For 12 crystals that contain lead, the table gives volume per atom, density and minimum direct gap. The values come from r2SCAN calculations run in VASP 6.6.1. The mean atomic mass follows directly from each formula and is not a result of the calculations.

| crystal | structure | volume per atom (Å³) | mean atomic mass (u) | density (g/cm³) | minimum direct gap (eV) |
|---|---|---|---|---|---|
| SnPb4Te5 | R-3m | 34.390 | 158.6 | 7.656 | 0.86 |
| SnPbTe2 | P4/nmm | 33.514 | 145.3 | 7.198 | 0.56 |
| Cd2PbSe3 | P-3m1 | 25.054 | 111.5 | 7.389 | 1.15 |
| ZrSnPb2Se6 | Cm | 33.852 | 109.8 | 5.387 | 1.21 |
| ZrPbN2 | R-3m | 14.838 | 81.6 | 9.133 | 1.34 |
| Zr2HfPb3O9 | P3m1 | 14.570 | 75.1 | 8.559 | 3.53 |
| TiPbS3 | P4mm | 24.481 | 70.2 | 4.765 | 0.89 |
| BePbS2 | P3m1 | 22.845 | 70.1 | 5.094 | 1.29 |
| Sr3HfPb2O9 | Cmmm | 14.737 | 66.6 | 7.510 | 1.15 |
| Ti2SnPb3O9 | Cmmm | 12.713 | 65.3 | 8.534 | 2.77 |
| NbAlPb2O6 | Amm2 | 12.306 | 63.0 | 8.505 | 1.85 |
| SrZr2PbO6 | Fm-3m | 14.314 | 57.3 | 6.650 | 3.57 |

Crystals with a larger volume per atom mostly have a higher mean atomic mass as well. TiPbS3 and ZrPbN2 go against this: TiPbS3 has the larger volume per atom of the two (24.481 Å³ against 14.838 Å³), yet its mean atomic mass is lower, 70.2 u against 81.6 u. The volume per atom is largest for SnPb4Te5 and smallest for NbAlPb2O6, at 34.390 Å³ and 12.306 Å³ respectively. Similar volumes per atom (34.390 Å³ for SnPb4Te5, 33.852 Å³ for ZrSnPb2Se6) do not bring similar mean atomic masses here: 158.6 u against 109.8 u. Some of these crystals exist only on paper, and calculations like these cannot show which ones can be made.